The minimum direct gap, electron affinity and ionisation energy of 8 films with (100) faces that contain sulfur fill the table below. None of these numbers is measured. Quantum ESPRESSO computes them all with LDA.

\begin{tabular}{lrrrrr}
\hline
crystal & crystal structure & film & minimum direct gap (eV) & electron affinity (eV) & ionisation energy (eV) \\
\hline
LiAgS(100) & Cmcm & 6.8 Å & 2.22 & 3.22 & 5.2 \\
Pb5SeS4(100) & I4/mmm & 8.3 Å & 1.13 & 3.73 & 4.7 \\
IrSbS(100) & Pmn2\_1 & 3.8 Å & 0.52 & 4.69 & 5.0 \\
Zn5TeS4(100) & I-4m2 & 5.8 Å & 1.34 & 4.02 & 5.2 \\
Zr2TeSO2(100) & P2\_1 & 11.6 Å & 1.19 & 4.57 & 5.5 \\
Sc2SeS2(100) & I-4m2 & 7.6 Å & 0.45 & 5.39 & 5.8 \\
Cd2SeS(100) & Pmn2\_1 & 8.3 Å & 1.61 & 4.49 & 6.1 \\
BeGaAgS3(100) & P-1 & 14.6 Å & 0.92 & 5.55 & 6.4 \\
\hline
\end{tabular}

Crystals with a larger minimum direct gap mostly have a smaller electron affinity. Compare Cd2SeS(100) with Pb5SeS4(100). The minimum direct gap is larger for Cd2SeS(100), 1.61 eV against 1.13 eV, and still the electron affinity of Cd2SeS(100) is larger: 4.49 eV against 3.73 eV.